For 14 crystals that contain oxygen, the density, mean nearest-neighbour distance and minimum direct gap were calculated with AM05, using Quantum ESPRESSO 7.5, and are collected in the table below.

```
crystal                    density (g/cm³)  mean nearest-neighbour distance (Å)  minimum direct gap (eV)
BaO (rock salt)                        6.0                                2.767                      1.9
LaClO (P4/nmm)                         5.5                                2.628                      4.1
Bi2SeO2 (I4/mmm)                       9.6                                2.507                      1.4
Ba2ZrSnO6 (Fm-3m)                      6.7                                2.243                      4.1
HfSnPb2O6 (P4/mmm)                     9.7                                2.212                      2.4
Lu2O3 (R-3c)                          10.2                                2.146                      4.8
PbTiO3 (cubic perovskite)              8.3                                2.126                      1.6
SnO2 (I4_1/amd)                        6.0                                2.069                      1.8
Zr3HfO8 (P-42m)                        7.2                                2.068                      4.2
HfO2 (I4_1/amd)                        8.3                                2.059                      4.7
ZnO (P4_2/mnm)                         5.4                                1.941                      0.8
CaSiO3 (cubic perovskite)              4.2                                1.938                      4.9
Ta2O5 (C2/m)                           5.8                                1.870                      3.4
BaSiO3 (Amm2)                          5.3                                1.864                      3.5
```

Sorting the crystals by minimum direct gap leaves the mean nearest-neighbour distance without any clear order, so the two appear unrelated in this set. With 4.9 eV, the minimum direct gap of CaSiO3 is the largest in the table. The minimum direct gap of ZnO, 0.8 eV, is the smallest.